## Table of effective electron mass and minimum direct gap for crystals that contain selenium

The table lists the effective electron mass and minimum direct gap of 11 crystals that contain selenium, calculated with MGGAC in VASP. The structures used here are those obtained by relaxation with HSE06.

```
crystal              electron mass (mₑ)  minimum direct gap (eV)
Ag2HgGeSe2S2 (Fmm2)               0.135                    0.799
MgGe2SeS2 (I4/mmm)                0.182                    0.866
Ge2Bi2Se5 (Cm)                    0.211                    0.887
ZnAg2GeSe2S2 (Fmm2)               0.182                    1.042
CdAg2GeSe2S2 (Fmm2)               0.171                    1.111
MgSn2SeS2 (I4/mmm)                0.347                    1.139
MgAg2GeSe2S2 (Fmm2)               0.233                    1.407
MgPb2SeS2 (I4/mmm)                0.315                    1.714
Mg5HgSe2S4 (P3m1)                 0.330                    2.273
Al2TeSe2 (P1)                     0.407                    3.124
LiAl2AgSe4 (I-4)                  0.263                    3.503
```

Where the minimum direct gap is larger, the effective electron mass is mostly larger too. Compare LiAl2AgSe4 and MgSn2SeS2. The minimum direct gap is larger for LiAl2AgSe4 (3.503 eV) than for MgSn2SeS2 (1.139 eV), while the effective electron mass is smaller for LiAl2AgSe4 (0.263 mₑ) than for MgSn2SeS2 (0.347 mₑ). Another case concerns CdAg2GeSe2S2 and Ge2Bi2Se5. The minimum direct gap is larger for CdAg2GeSe2S2 (1.111 eV versus 0.887 eV), and yet the effective electron mass of CdAg2GeSe2S2 (0.171 mₑ) is smaller than that of Ge2Bi2Se5 (0.211 mₑ). Crystals that contain germanium, 6 in number, show a mean effective electron mass of 0.186 mₑ, while the others show 0.332 mₑ.